This brief covers 6 crystals of space group P4/mmm that contain nickel. Their degrees of spin polarisation near the Fermi level, as listed in the table, were calculated with PBEsol in VASP. The values of mean atomic mass derive from the composition, not from the calculations.

```
crystal   degree of spin polarisation (%)  mean atomic mass (u)
Co4Ni4CN                               74                  49.7
MnCoNi6                                64                  58.3
MnFeNi2                                46                  57.0
MnFeNi6                                41                  57.9
FeNi                                   31                  57.3
Mn2FeNi                                28                  56.1
```

Comparing mean atomic mass with degree of spin polarisation near the Fermi level across the table reveals no clear trend. Of all entries, the degree of spin polarisation near the Fermi level is highest for Co4Ni4CN, at 74 %, and lowest for Mn2FeNi, at 28 %.